This page gives calculated band gaps for 13 crystals of space group P-4m2. The calculations were done in ABINIT 10.8.3 at the G0W0@LDA level. We relaxed the structures with r2SCAN first and then ran the calculations on them. Keep in mind that the mean atomic mass is worked out from the formula alone.

```
crystal	mean atomic mass (u)	band gap (eV)
GaBN2	27.14	4.57
HfTiO4	48.39	4.00
YTaO4	55.64	3.98
ScNbO4	33.64	3.08
YNbO4	40.97	2.94
HfGeO4	52.52	2.51
GaAlP2	39.66	2.33
B2PN	16.65	1.61
GaInP2	61.62	1.51
YGaN2	46.66	1.32
GaBP2	35.62	1.31
InAlSb2	96.33	0.87
Si3Ge	39.22	0.78
```

The band gap ranges from 0.78 eV for Si3Ge up to 4.57 eV for GaBN2. The mean atomic mass and the band gap show no obvious trend against each other in this set. The mean band gap is 3.30 eV for the 5 crystals that contain oxygen and 1.79 eV for all other crystals in the table.